This table covers 9 single layers. It shows electron affinity, ionisation energy and band gap. These were computed with PBE+D3(BJ), using VASP 6.6.1. The structures used here come from an earlier relaxation with r2SCAN.

<table>
<tr><th>crystal</th><th>electron affinity (eV)</th><th>ionisation energy (eV)</th><th>band gap (eV)</th></tr>
<tr><td>Bi2Sb2Te4SeS</td><td>4.46</td><td>5.18</td><td>0.72</td></tr>
<tr><td>BiSbTe2Se</td><td>4.49</td><td>5.17</td><td>0.69</td></tr>
<tr><td>BiSbTe2S</td><td>4.42</td><td>5.23</td><td>0.81</td></tr>
<tr><td>Mg2ZnCl6</td><td>3.03</td><td>7.90</td><td>4.87</td></tr>
<tr><td>Ga2InSe2S</td><td>4.02</td><td>5.82</td><td>1.80</td></tr>
<tr><td>CaMg4ZnCl12</td><td>3.15</td><td>8.05</td><td>4.90</td></tr>
<tr><td>CaMg2Cl6</td><td>2.64</td><td>8.21</td><td>5.58</td></tr>
<tr><td>In2Sb4Te3Se6</td><td>5.09</td><td>5.38</td><td>0.29</td></tr>
<tr><td>Bi2Sb4Te3Se6</td><td>4.76</td><td>5.48</td><td>0.72</td></tr>
</table>

The highest ionisation energy in the table belongs to CaMg2Cl6. The lowest belongs to BiSbTe2Se. Sort the crystals by ionisation energy. The band gap then mostly rises along the list. So a higher ionisation energy tends to go with a larger band gap. In2Sb4Te3Se6 and Bi2Sb2Te4SeS are one exception. The ionisation energy of In2Sb4Te3Se6 is higher (5.38 eV against 5.18 eV). But its band gap is smaller (0.29 eV against 0.72 eV). 3 crystals here contain chlorine. Their mean ionisation energy is 8.05 eV. For the others, it is 5.38 eV.